**Data on volume per atom, effective electron mass and minimum direct gap for crystals that contain oxygen**

Listed below are 12 crystals that contain oxygen with their volume per atom, effective electron mass and minimum direct gap, as obtained from PBEsol calculations in ABINIT 10.8.3. Unlike the other quantities, the mean atomic mass requires no calculation beyond the formula.

\begin{tabular}{lrrrrr}
\hline
crystal & structure & mean atomic mass (u) & volume per atom (Å³) & electron mass (mₑ) & minimum direct gap (eV) \\
\hline
SiO2 & P6\_222 & 20.03 & 13.76 & 0.52 & 5.759 \\
Li2HClO & Pnma & 13.27 & 14.49 & 0.57 & 5.219 \\
GaPO4 & I-4 & 27.45 & 15.04 & 0.57 & 5.093 \\
Ba2ZrSnO6 & Fm-3m & 58.06 & 14.34 & 0.46 & 4.099 \\
BaSrHf2O6 & Imm2 & 67.79 & 13.86 & 0.59 & 3.979 \\
BaSrZr2O6 & Imm2 & 50.34 & 14.15 & 0.66 & 3.594 \\
KGaGeO4 & P6\_3 & 35.06 & 15.79 & 0.40 & 3.338 \\
CsNaTa2O6 & Amm2 & 61.38 & 13.02 & 0.48 & 2.706 \\
RbNaH2O2 & Pm & 23.75 & 15.76 & 0.50 & 2.598 \\
HfGe2SnO8 & I-4 & 47.54 & 10.31 & 0.28 & 2.414 \\
KNaTa2O6 & Amm2 & 52.00 & 12.39 & 0.40 & 2.409 \\
Sr2HfPbO6 & P4/mmm & 65.69 & 14.38 & 0.22 & 1.246 \\
\hline
\end{tabular}

Crystals with a larger effective electron mass tend to have a larger minimum direct gap. Against the trend, BaSrZr2O6, although its effective electron mass (0.66 mₑ) is larger than that of SiO2 (0.52 mₑ), has a minimum direct gap of 3.594 eV, which is smaller than the 5.759 eV of SiO2. The effective electron mass is largest for BaSrZr2O6 (0.66 mₑ) and smallest for Sr2HfPbO6 (0.22 mₑ). Splitting the table into the 3 crystals that contain hafnium and the rest gives a mean effective electron mass of 0.36 mₑ for the first group and 0.51 mₑ for the second.